For 11 point defects in crystals that contain silicon we calculated the maximum gap near the Fermi level and change in volume per atom with PBE, using VASP 6.6.1. The results are collected in the table below.

| crystal | crystal structure | defect | max. gap near the Fermi level (eV) | change in volume (%) |
|---|---|---|---|---|
| Si | P6_3/mmc | Bi-doped, cell of 36 atoms | 0.3 | 2.08 |
| SiGe | Imm2 | 10% As | 0.4 | 0.23 |
| SiSnC2 | P3m1 | N-doped, cell of 32 atoms | 0.4 | 0.02 |
| Si5Ge | C2/m | Sn-doped, cell of 24 atoms | 0.5 | 2.05 |
| VCoSi | half-Heusler | Sn-doped, cell of 24 atoms | 0.6 | 2.88 |
| SiC | R3m | 4.76% Al | 1.5 | 0.79 |
| ZrHfSiGeO8 | I-4 | Nb-doped, cell of 48 atoms | 2.6 | −0.65 |
| Mg2SiO4 | spinel | Sn-doped, cell of 56 atoms | 3.7 | 2.61 |
| SiO2 | C2 | 6.25% N | 4.0 | 0.69 |
| HfSiO4 | F-43m | Ge-doped, cell of 24 atoms | 4.6 | 2.38 |
| Al2SiO5 | P-1 | Mg-doped, cell of 32 atoms | 5.3 | 1.93 |

The data show no consistent trend linking the maximum gap near the Fermi level to the change in volume per atom.